Table of gap between filled and empty levels and maximum atomic spin moment for lithium interstitials

This report covers 12 lithium interstitials. Their gap between filled and empty levels and maximum atomic spin moment were obtained from HSE06 calculations carried out with VASP 6.6.1. The crystal structures were relaxed beforehand with PBE, a different method from the one used for these values.

```
crystal      crystal structure                                                                       defect  gap between filled and empty levels (eV)  max. spin moment of an atom (μB)
Ba4Ti2PtO10               Cmce                                            Li interstitial, cell of 35 atoms                                      2.10                             0.575
ZrTi3O8                     P1                                            Li interstitial, cell of 25 atoms                                      0.53                             0.718
LiMnO2                    Pmmn                                            Li interstitial, cell of 33 atoms                                      0.00                             4.151
Li2CuO2                   Immm                                            Li interstitial, cell of 26 atoms                                      0.00                             0.611
LiI                   wurtzite  Li interstitial, −1.2% biaxial strain in the (0001) plane, cell of 37 atoms                                      1.43                             0.085
Si4SnC5                    R3m                                            Li interstitial, cell of 31 atoms                                      0.00                             0.022
Zr3HfO8                   Amm2                                            Li interstitial, cell of 25 atoms                                      0.48                             0.136
Si3GeO8                     C2                                            Li interstitial, cell of 25 atoms                                      1.52                             0.290
ZrHf3O8                  I-42m                                            Li interstitial, cell of 25 atoms                                      1.38                             0.702
MgTe                  wurtzite                                            Li interstitial, cell of 37 atoms                                      0.00                             0.042
La2O3                    P-3m1    Li interstitial, +1% biaxial strain in the (0001) plane, cell of 31 atoms                                      0.18                             0.099
Ga2CoO4                 spinel                                            Li interstitial, cell of 29 atoms                                      1.16                             2.689
```

The maximum atomic spin moment does not follow the gap between filled and empty levels in any clear way across these crystals.